A table of crystals of space group P3m1 that contain sulfur with their band gap and formation energy

The values in the table were not taken from experiment but calculated with r2SCAN in GPAW: they gave the band gap and formation energy of 16 crystals of space group P3m1 that contain sulfur.

```
crystal       band gap (eV)  formation energy (eV/atom)
MgZn7Se2S6             2.16                      -1.039
HgPb3S4                1.09                      -0.415
Cd3SeS2                1.14                      -0.792
Mg3TeSeS               2.15                      -1.362
HgSnS2                 0.26                      -0.352
MgZnCd4S6              1.88                      -0.975
LuCuS2                 1.65                      -1.584
Cd8TeSe3S4             0.26                      -0.743
Zn3Pb3Te5S             0.93                      -0.425
Zn6TeSeS4              0.75                      -0.861
Cd5HgSe3S3             0.78                      -0.690
Mg2TeS                 2.14                      -1.302
MgHg2S3                0.67                      -0.719
Cd8Te3Se4S             0.82                      -0.673
Cd5HgS6                1.08                      -0.726
Zn2Hg2TeSe2S           0.00                      -0.476
```

When the crystals were compared by formation energy and by band gap, a higher formation energy was mostly matched by a smaller band gap. Comparing HgPb3S4 with Cd8TeSe3S4 gave a counterexample. The formation energy of HgPb3S4, -0.415 eV/atom, was higher than that of Cd8TeSe3S4, -0.743 eV/atom, whereas its band gap, 1.09 eV, was larger than the 0.26 eV found for Cd8TeSe3S4.